## Calculation of transverse speed of sound, band gap and bulk modulus for crystals that contain oxygen

The transverse speed of sound, band gap and bulk modulus of 7 crystals that contain oxygen have been calculated with PBEsol, using the unnamed code. The results are collected in the following table.

\begin{tabular}{lrrrr}
\hline
crystal & structure & transverse speed of sound (km/s) & band gap (eV) & bulk modulus (GPa) \\
\hline
SiGe6O8 & F-43m & 2.34 & 2.3 & 40.9 \\
LaTaO4 & P2\_1 & 2.72 & 2.5 & 162.5 \\
Al2CuO4 & spinel & 3.32 & 0.0 & 198.9 \\
Lu2ScAlO6 & P-6m2 & 3.35 & 2.9 & 178.5 \\
ZnAlInO4 & Imma & 3.67 & 2.1 & 166.8 \\
Nb3WO8 & C2/m & 3.96 & 0.0 & 266.8 \\
SrTi2PbO6 & P4/mmm & 3.99 & 1.9 & 188.2 \\
\hline
\end{tabular}

A tendency is seen for the bulk modulus to fall as the band gap rises: a larger band gap mostly goes with a lower bulk modulus. An exception is found in Lu2ScAlO6 and SiGe6O8: the band gap of Lu2ScAlO6 is larger (2.9 eV against 2.3 eV), yet its bulk modulus is higher (178.5 GPa against 40.9 GPa).

With PBEsol, band gaps are usually obtained that are smaller than the measured values.